### Effective electron mass, effective hole mass and band gap of crystals that contain vanadium, calculated values

The table below gives the effective electron mass, effective hole mass and band gap of 7 crystals that contain vanadium, as calculated with PBEsol in GPAW. Unlike the other columns, the mean atomic mass requires no calculation, being fixed by the formula. Whether each of these crystals can actually be prepared is not established by such calculations. Some are known only as theoretical structures.

| crystal | structure | electron mass (mₑ) | hole mass (mₑ) | mean atomic mass (u) | band gap (eV) |
|---|---|---|---|---|---|
| VZn2BO6 | R3 | 1.527 | 2.103 | 28.9 | 2.232 |
| Li3VS4 | P-43m | 2.167 | 1.836 | 25.0 | 1.873 |
| K2LiVS4 | Fddd | 1.594 | 1.893 | 33.0 | 1.467 |
| TaVCu6Se8 | P-4m2 | 1.306 | 0.572 | 77.8 | 0.924 |
| Na2VBiO6 | R3 | 0.860 | 3.808 | 40.2 | 0.825 |
| VInC2 | R3m | 0.724 | 0.751 | 47.4 | 0.613 |
| VTlC2 | R3m | 0.215 | 0.586 | 69.8 | 0.342 |

The effective electron mass generally increases with the band gap. Where the band gap is larger, the effective electron mass is for the most part larger too. An exception is found in VZn2BO6 and Li3VS4. The band gap of VZn2BO6 is larger (2.232 eV against 1.873 eV), but its effective electron mass, at 1.527 mₑ, is smaller than that of Li3VS4, at 2.167 mₑ.